The table lists the formation energy and volume per atom of 15 crystals of space group Amm2 that contain arsenic, calculated with PBEsol in GPAW. The mean atomic mass follows from the chemical formula alone and did not need any calculation.

<table>
<tr><th>crystal</th><th>formation energy (eV/atom)</th><th>volume per atom (Å³)</th><th>mean atomic mass (u)</th></tr>
<tr><td>Cd2Ag2AsPO8</td><td>-1.24</td><td>12.9</td><td>48.2</td></tr>
<tr><td>TaPb2AsO6</td><td>-1.71</td><td>14.6</td><td>76.6</td></tr>
<tr><td>Li6SbAs</td><td>-0.66</td><td>17.7</td><td>29.8</td></tr>
<tr><td>Li4SiSnAs4</td><td>-0.10</td><td>20.6</td><td>47.4</td></tr>
<tr><td>Al2In2AsP3</td><td>-0.36</td><td>23.4</td><td>56.4</td></tr>
<tr><td>Ga3InAs4</td><td>-0.26</td><td>24.3</td><td>78.0</td></tr>
<tr><td>ZnCd5BiAsP2</td><td>0.08</td><td>24.4</td><td>97.3</td></tr>
<tr><td>AlGa3SbAs3</td><td>-0.25</td><td>24.5</td><td>72.8</td></tr>
<tr><td>AlIn3AsP3</td><td>-0.27</td><td>24.6</td><td>67.4</td></tr>
<tr><td>Sc2AlGaAs4</td><td>-0.52</td><td>25.4</td><td>60.8</td></tr>
<tr><td>AlGaIn2SbAs3</td><td>-0.21</td><td>26.8</td><td>84.1</td></tr>
<tr><td>Al2In2SbAs3</td><td>-0.23</td><td>26.8</td><td>78.8</td></tr>
<tr><td>AlGa3Sb3As</td><td>-0.15</td><td>27.3</td><td>84.5</td></tr>
<tr><td>Ga3InSb3As</td><td>-0.11</td><td>28.6</td><td>95.5</td></tr>
<tr><td>Ga2In2Sb3As</td><td>-0.11</td><td>29.8</td><td>101.2</td></tr>
</table>

The volume per atom ranges from 12.9 Å³ for Cd2Ag2AsPO8 to 29.8 Å³ for Ga2In2Sb3As. A larger volume per atom mostly goes with a higher mean atomic mass in this table.

Sc2AlGaAs4 goes against this tendency. Its volume per atom is larger than that of Ga3InAs4 (25.4 Å³ against 24.3 Å³), yet its mean atomic mass, 60.8 u, is lower than the 78.0 u of Ga3InAs4. Take ZnCd5BiAsP2 (volume per atom 24.4 Å³, mean atomic mass 97.3 u) and AlIn3AsP3 (volume per atom 24.6 Å³, mean atomic mass 67.4 u): nearly the same volume per atom, but clearly different mean atomic mass. Splitting the table, the 7 crystals that contain gallium give a mean volume per atom of 26.7 Å³ and the remaining ones 20.6 Å³.

Calculations of this kind do not show whether all of these crystals can be made, and some of them exist only on paper.